This table gives calculated values of the minimum direct gaps for 11 crystals of two elements. The calculations used G0W0@PBE and were carried out in ABINIT. The crystal structures used in these calculations had previously been relaxed with PBEsol. The mean atomic mass follows from the formula of each compound and is included for reference, not as a calculated result.

```json
[
  {"crystal": "Li2O (antifluorite)", "minimum direct gap (eV)": 7.879, "mean atomic mass (u)": 10},
  {"crystal": "Li2S (antifluorite)", "minimum direct gap (eV)": 6.157, "mean atomic mass (u)": 15},
  {"crystal": "MgO (zinc blende)", "minimum direct gap (eV)": 5.819, "mean atomic mass (u)": 20},
  {"crystal": "Li2Se (antifluorite)", "minimum direct gap (eV)": 5.091, "mean atomic mass (u)": 31},
  {"crystal": "Ca3P2 (P-3m1)", "minimum direct gap (eV)": 2.463, "mean atomic mass (u)": 36},
  {"crystal": "Si2Ge (P3m1)", "minimum direct gap (eV)": 1.737, "mean atomic mass (u)": 43},
  {"crystal": "LiBr (zinc blende)", "minimum direct gap (eV)": 7.404, "mean atomic mass (u)": 43},
  {"crystal": "Mg3Sb2 (P-3m1)", "minimum direct gap (eV)": 1.672, "mean atomic mass (u)": 63},
  {"crystal": "Rb2S (antifluorite)", "minimum direct gap (eV)": 4.089, "mean atomic mass (u)": 68},
  {"crystal": "MgI2 (P6_3/mmc)", "minimum direct gap (eV)": 3.212, "mean atomic mass (u)": 93},
  {"crystal": "ZnTe (P6_422)", "minimum direct gap (eV)": 0.964, "mean atomic mass (u)": 96}
]
```

A higher mean atomic mass is, for the most part, accompanied by a smaller minimum direct gap. One deviation concerns LiBr and Li2Se. The mean atomic mass is higher for LiBr, at 43 u against 31 u, but the minimum direct gap of LiBr, 7.404 eV, is larger than that of Li2Se, 5.091 eV. Descending one group of the periodic table in a single element gives the series Li2O 7.879 eV, Li2S 6.157 eV, Li2Se 5.091 eV, along which the minimum direct gap decreases throughout. A comparison of averages gives a mean minimum direct gap of 6.633 eV for the 4 crystals that contain lithium, against 2.851 eV for all other entries.